### A survey of band gap, effective electron mass and effective hole mass in crystals that contain sulfur

For 7 crystals that contain sulfur, we collect here the band gap, effective electron mass and effective hole mass as calculated with rSCAN using GPAW 26.7.0. The geometries were taken from an earlier relaxation carried out with PBE+D3(BJ).

```
crystal            band gap (eV)  electron mass (mₑ)  hole mass (mₑ)
Mo2TeSe2S (P3m1)            0.44               0.575            0.96
ZrHfTiS6 (R3)               0.56               0.620            0.55
Ga3InSeS3 (P3m1)            1.53               0.186            0.38
GaInSeS (P-6m2)             0.98               0.156            0.34
Se5S (C2)                   0.88               0.166            0.32
TiSn2Se3S3 (P3m1)           0.43               0.838            0.25
Hf2TiSe3S3 (P3m1)           0.30               0.845            0.21
```

Among these crystals, Hf2TiSe3S3 has the largest effective electron mass at 0.845 mₑ, while GaInSeS has the smallest at 0.156 mₑ. There is a general trend for the band gap to be smaller where the effective electron mass is larger. ZrHfTiS6 does not fit this tendency: its effective electron mass is larger than that of Mo2TeSe2S (0.620 mₑ against 0.575 mₑ), yet its band gap is larger (0.56 eV against 0.44 eV).